For 8 point defects in crystals that contain antimony, the maximum atomic spin moment and maximum shift of a host atom given below were obtained from r2SCAN calculations performed with VASP 6.6.1.

```
crystal,crystal structure,defect,max. spin moment of an atom (μB),max. shift of a host atom (Å)
Al4Sb2AsP,R3m,"Sb vacancy (site 1 of 2), cell of 31 atoms",0.08,0.42
Al4SbAs2P,Pm,"P vacancy, cell of 31 atoms",0.09,0.50
AlGa5Sb6,P3m1,"Ga vacancy (site 1 of 5), cell of 35 atoms",0.12,0.31
BiSb3Te2Se4,–,"Bi-on-Se antisite (site 2 of 4), sheet, cell of 20 atoms",0.17,0.26
Al3Ga2In2Sb7,R3m,"In vacancy (site 1 of 2), cell of 41 atoms",0.17,0.50
Sb2S3,–,"Sb-on-S antisite (2-fold site), sheet, cell of 30 atoms",0.30,0.15
TiCoSb,half-Heusler,"Ti-on-Sb antisite, cell of 24 atoms",0.43,0.10
RuSb2,Pnnm,"Ru-on-Sb antisite, cell of 24 atoms",0.91,0.22
```

Averaged over the 4 crystals that contain aluminium, the maximum shift of a host atom is 0.43 Å, and over the others 0.18 Å. The data indicate an inverse tendency: where the maximum atomic spin moment is larger, the maximum shift of a host atom is mostly smaller. One departure from the trend involves the In vacancy in Al3Ga2In2Sb7 and the Sb vacancy in Al4Sb2AsP: the In vacancy in Al3Ga2In2Sb7 has the larger maximum atomic spin moment of the two (0.17 μB versus 0.08 μB) but the larger maximum shift of a host atom (0.50 Å versus 0.42 Å).